Table of distance to the site's neighbours and change in volume per atom for point defects in crystals that contain tellurium

rev-vdW-DF2 calculations in VASP 6.6.1 supplied the distance to the site's neighbours and change in volume per atom of the 12 point defects in crystals that contain tellurium in the following table.

```
crystal     crystal structure                      defect  mean distance to neighbours (Å)  change in volume (%)
In2TeSe                 P-6m2                      25% As                             2.64                  −2.6
GeSnSb4Te8               R-3m                    4.17% As                             2.88                  −1.9
BiSbTe2Se                 R3m  Ge-doped, cell of 35 atoms                             2.97                  −1.1
SnBi4Te7                P-3m1                    8.33% Pb                             3.23                  −0.7
W3MoTe2Se6               P3m1                     5.56% P                             2.41                  −0.6
AlGaIn2Te4               P3m1  Si-doped, cell of 32 atoms                             2.67                  −0.6
Mo2Te3Se                 P3m1                    16.7% Bi                             2.96                   0.1
GeSnTeSe               Pmn2_1                      25% Sb                             3.10                   0.4
AlInTeSe                 P3m1                      25% Sb                             2.66                   1.5
Hf2TeSeS2                  Pm  In-doped, cell of 24 atoms                             2.81                   1.7
Mo4Te7Se                 P3m1  In-doped, cell of 36 atoms                             2.96                   1.9
NbMoTe2Se2              P-6m2  Sb-doped, cell of 24 atoms                             2.79                   3.6
```

Between change in volume per atom and distance to the site's neighbours the table reveals no consistent trend. No crystal in the table exceeds SnBi4Te7 with 8.33% Pb in distance to the site's neighbours (3.23 Å), and none falls below W3MoTe2Se6 with 5.56% P (2.41 Å).